**Layer spacing, energy above the bulk and electron affinity calculated for sheets that contain chlorine**

We calculated the layer spacing, energy above the bulk and electron affinity of 6 sheets that contain chlorine with r2SCAN+rVV10, using VASP, and collect the results in the table below.

```
crystal      form  layer spacing (Å)  energy above the bulk (J/m²)  electron affinity (eV)
Mg3ICl5  2 layers              6.363                          0.15                    1.89
CoCl2    3 layers              5.740                          0.24                    5.41
Sc2CCl2  2 layers              8.871                          0.25                    5.00
ZrNCl    2 layers              9.218                          0.25                    4.74
CrCl3    2 layers              5.763                          0.23                    4.94
CrClO    2 layers              7.718                          0.25                    4.94
```

For the majority of entries, a crystal whose layer spacing is larger than that of another also has a higher energy above the bulk. This trend is not without exceptions. Mg3ICl5 has a larger layer spacing than CoCl2 (6.363 Å against 5.740 Å), yet its energy above the bulk is lower (0.15 J/m² against 0.24 J/m²).